For 11 crystals of space group P1 that contain chlorine we calculated the lattice parameter a, band gap and lattice parameter b with PBE+D3(BJ) in GPAW, and the results are in the table below. The mean atomic mass column is taken from the formula rather than from the calculations.

| crystal | a (Å) | band gap (eV) | mean atomic mass (u) | b (Å) |
|---|---|---|---|---|
| HfTiBrCl7 | 6.1432 | 2.162 | 55.44 | 6.31 |
| HfTiBr5Cl3 | 6.2083 | 1.688 | 73.22 | 6.36 |
| SbI3Cl3F5 | 6.2603 | 1.424 | 58.65 | 6.34 |
| ZrHfBr3Cl5 | 6.2958 | 3.060 | 68.67 | 6.48 |
| Zr2Br3Cl5 | 6.2980 | 3.060 | 59.94 | 6.47 |
| YTaBr3Cl5 | 6.3111 | 1.381 | 68.68 | 6.32 |
| ZrBr3Cl | 6.4537 | 2.740 | 73.28 | 6.60 |
| ZrHfBr7Cl | 6.4549 | 2.754 | 86.45 | 6.62 |
| YTaBr7Cl | 6.4998 | 1.464 | 86.46 | 6.55 |
| TaNbBr5Cl3 | 6.9380 | 0.835 | 77.97 | 6.98 |
| SbI3Cl7F | 7.0139 | 1.167 | 64.13 | 7.15 |

The largest lattice parameter b in the table belongs to SbI3Cl7F (7.15 Å), the smallest lattice parameter b to HfTiBrCl7 (6.31 Å). There is a rough trend that the lattice parameter a is larger where the lattice parameter b is larger. The trend breaks for HfTiBr5Cl3 and YTaBr3Cl5. HfTiBr5Cl3 has a lattice parameter b of 6.36 Å and YTaBr3Cl5 one of 6.32 Å, yet the lattice parameter a is 6.2083 Å for HfTiBr5Cl3 and 6.3111 Å for YTaBr3Cl5, so smaller for HfTiBr5Cl3.